Crystals that contain aluminium, computed Young's modulus, volume per atom, elastic constant C11 and elastic constant C33

This table holds Young's modulus, volume per atom, elastic constant C11 and elastic constant C33 for 8 crystals that contain aluminium, all calculated in the unnamed code at the PBEsol level.

\begin{tabular}{lrrrrr}
\hline
crystal & structure & Young's modulus (GPa) & volume per atom (Å³) & C11 (GPa) & C33 (GPa) \\
\hline
AlGaO3 & R-3c & 264.2 & 9.2 & 406.49 & 285.76 \\
Ti5Al4Cu & P4/mmm & 174.4 & 15.4 & 198.26 & 175.71 \\
ZrAlWC & P-6m2 & 269.5 & 14.7 & 309.64 & 285.63 \\
AlBiO3 & R3c & 201.6 & 11.0 & 306.07 & 231.30 \\
AlWC2 & P3m1 & 173.4 & 12.5 & 291.58 & 275.28 \\
Sc4AlN5 & R-3m & 384.1 & 10.6 & 440.64 & 465.57 \\
ZrAlSiC & P4/mmm & 73.9 & 15.4 & 228.49 & 178.73 \\
Al3PtRu2 & P4/mmm & 270.2 & 13.5 & 319.57 & 366.33 \\
\hline
\end{tabular}

As a rule, the elastic constant C11 is lower in crystals whose volume per atom is larger. ZrAlWC and AlWC2 break the pattern. Volume per atom: 14.7 Å³ for ZrAlWC, 12.5 Å³ for AlWC2. Elastic constant C11: 309.64 GPa for ZrAlWC, 291.58 GPa for AlWC2, so the elastic constant C11 of ZrAlWC is higher. For the 3 crystals that contain carbon, the mean volume per atom comes to 14.2 Å³. The other crystals give 11.9 Å³.